For 8 crystals of space group Immm that contain nitrogen, I calculated the mean nearest-neighbour distance and band gap with LDA in CP2K 2026.2. The results are in the table below.

| crystal | mean nearest-neighbour distance (Å) | band gap (eV) |
|---|---|---|
| Y2AlN3 | 2.209 | 0.5 |
| Sc2InN3 | 2.203 | 1.0 |
| ZrTi2N3 | 2.104 | 0.0 |
| Al2InN3 | 2.030 | 2.4 |
| Sc4InN5 | 2.201 | 0.5 |
| AlIn2N3 | 2.155 | 0.9 |
| AlGa2N3 | 2.053 | 1.1 |
| Al2GaN3 | 2.012 | 2.5 |

Of the crystals in the table, Al2GaN3 has the largest band gap, at 2.5 eV, and ZrTi2N3 has the smallest band gap, at 0.0 eV. Crystals with a larger mean nearest-neighbour distance tend, on the whole, to have a smaller band gap. This does not hold for Sc2InN3 and ZrTi2N3. The mean nearest-neighbour distance of Sc2InN3 is larger, at 2.203 Å against 2.104 Å, but its band gap is larger, at 1.0 eV against 0.0 eV.